Calculated density and volume per atom, crystals of space group R-3

I computed density and volume per atom for 15 crystals of space group R-3 with MACE-MPA-0, using MACE. The results are in the table. Unlike the other columns, the mean atomic mass needs no calculation. The formula gives it. Not all of these crystals are known to be makeable. Some are only hypothetical, and calculations like these do not settle the question.

| crystal | density (g/cm³) | volume per atom (Å³) | mean atomic mass (u) |
|---|---|---|---|
| PdPt3Bi8 | 12.31 | 26.6 | 196.96 |
| NaMo6Se8 | 6.34 | 21.5 | 82.03 |
| Ba2LaIrO6 | 7.19 | 16.2 | 70.18 |
| Ba2LaRuO6 | 6.29 | 16.1 | 61.06 |
| Sr2LaIrO6 | 6.59 | 15.2 | 60.24 |
| LaCd2SbO6 | 6.63 | 14.6 | 58.15 |
| MgOsO3 | 8.19 | 10.6 | 52.51 |
| Nd2AlGaO6 | 7.05 | 11.3 | 48.12 |
| TaV6N7 | 7.76 | 8.9 | 41.76 |
| FeNiGe2O6 | 5.19 | 11.4 | 35.58 |
| TiMnO3 | 4.38 | 11.4 | 30.16 |
| Al6WO12 | 5.03 | 9.3 | 28.30 |
| ZrZnB2O6 | 4.40 | 10.3 | 27.42 |
| LiAsF6 | 3.04 | 13.4 | 24.48 |
| MgTiO3 | 3.75 | 10.6 | 24.03 |

Crystals with a higher mean atomic mass mostly have a larger volume per atom too. Compare TaV6N7 and LiAsF6. The mean atomic mass of TaV6N7 is higher (41.76 u against 24.48 u), but its volume per atom, 8.9 Å³, is smaller than that of LiAsF6, 13.4 Å³. Of all entries, PdPt3Bi8 has the largest volume per atom (26.6 Å³) and TaV6N7 the smallest (8.9 Å³).